The 18 crystals that contain lanthanum in the table below are compared by their Young's modulus and transverse speed of sound. Every entry is a calculated value, obtained with PBEsol as implemented in the unnamed plane-wave code.

```
crystal              Young's modulus (GPa)  transverse speed of sound (km/s)
LaCe2O3 (P-3m1)                     211.83                             3.147
Ca3La3Cd2 (R-3m)                     28.11                             1.438
ThLaAg4 (P6/mmm)                     74.30                             1.684
LaTaO4 (P2/c)                       164.79                             2.829
La4Pt4BiSb3 (P-43m)                  90.22                             1.823
LaScAl2O6 (P-3m1)                   183.74                             3.834
LaCd (CsCl type)                     48.59                             1.584
La3MgO (Pm-3m)                       86.57                             2.407
LaN (wurtzite)                       55.53                             1.825
LaCdGe (P6_3mc)                     100.07                             2.344
LaLu2YO6 (Pm)                       121.30                             2.329
La2Mg17 (R-3m)                       69.25                             3.402
RbLaSeO (Pmm2)                       29.19                             1.609
CaLa2MnO6 (R-3)                     130.47                             2.825
LaH2 (fluorite)                      84.41                             2.476
CsLaS2 (R-3m)                        55.22                             2.215
La2Ag17 (R-3m)                       77.13                             1.705
La2HSe2F (P-6m2)                    123.34                             2.776
```

Of all the entries, LaScAl2O6 shows the highest transverse speed of sound and Ca3La3Cd2 the lowest: 3.834 km/s against 1.438 km/s. There is a general tendency for the transverse speed of sound to be higher where the Young's modulus is higher. The tendency does not hold everywhere. For LaLu2YO6, the Young's modulus is 121.30 GPa, above the 69.25 GPa of La2Mg17, but the transverse speed of sound of LaLu2YO6, 2.329 km/s, is lower than that of La2Mg17, 3.402 km/s. A mean transverse speed of sound of 1.789 km/s is found for the 3 entries that contain cadmium, compared with 2.459 km/s for the rest.